## Table of distance to the site's neighbours and maximum gap near the Fermi level for point defects in crystals that contain silicon

For each of 8 point defects in crystals that contain silicon, the following table gives the distance to the site's neighbours and maximum gap near the Fermi level as calculated with PBEsol in VASP.

```
crystal  crystal structure                      defect  mean distance to neighbours (Å)  max. gap near the Fermi level (eV)
ZrSiO4               F-43m  Ga-doped, cell of 24 atoms                           1.8150                               4.873
Si3N4                I-43d                     6.25% O                           1.8188                               3.664
SiGeN2O                 Cc                      25% Ga                           1.8726                               3.291
SiGeO4                Cmmm  Ti-doped, cell of 24 atoms                           1.9231                               1.917
SnSiO4                  P2                    8.33% Cl                           2.2347                               1.716
Si4SnC5                R3m                     6.25% P                           1.8682                               0.383
Si4Ge                 R-3m   B-doped, cell of 30 atoms                           2.0953                               0.350
SiSn                  P3m1                    8.33% Al                           2.6314                               0.213
```

At the upper end of the range of distance to the site's neighbours lies SiSn with 8.33% Al with 2.6314 Å, and at the lower end Ga-doped ZrSiO4 with 1.8150 Å. In most cases, a larger maximum gap near the Fermi level goes together with a smaller distance to the site's neighbours.

Compared with Si4SnC5 with 6.25% P, Ti-doped SiGeO4 has a larger maximum gap near the Fermi level (1.917 eV vs. 0.383 eV) and still a larger distance to the site's neighbours (1.9231 Å vs. 1.8682 Å), contrary to the trend. A mean distance to the site's neighbours of 2.2448 Å is found for the 3 entries that contain tin, while the remaining entries give 1.9050 Å.